For 6 crystals with the wurtzite structure, the volume per atom, density and maximum zone-centre phonon frequency without LO shift were calculated with BLYP using VASP 6.6.1, and the results are given below.

| crystal | volume per atom (Å³) | density (g/cm³) | max. phonon at Γ, no LO shift (cm⁻¹) |
|---|---|---|---|
| InP | 28.017 | 4.32 | 295.39 |
| AlSb | 31.739 | 3.89 | 298.33 |
| GaP | 21.982 | 3.80 | 337.05 |
| AlP | 21.536 | 2.23 | 412.41 |
| AlN | 10.829 | 3.14 | 708.81 |
| BP | 12.124 | 2.86 | 770.83 |

Crystals with a higher maximum zone-centre phonon frequency without LO shift mostly have a smaller volume per atom, though not without exception. Against this tendency, AlSb combines a higher maximum zone-centre phonon frequency without LO shift than InP (298.33 cm⁻¹ against 295.39 cm⁻¹) with a volume per atom that is larger (31.739 Å³ against 28.017 Å³). Down one group, with everything else unchanged, the maximum zone-centre phonon frequency without LO shift falls throughout: BP 770.83 cm⁻¹, AlP 412.41 cm⁻¹, GaP 337.05 cm⁻¹, InP 295.39 cm⁻¹.

Volumes from BLYP are usually slightly larger than measured ones, which makes the densities slightly too low.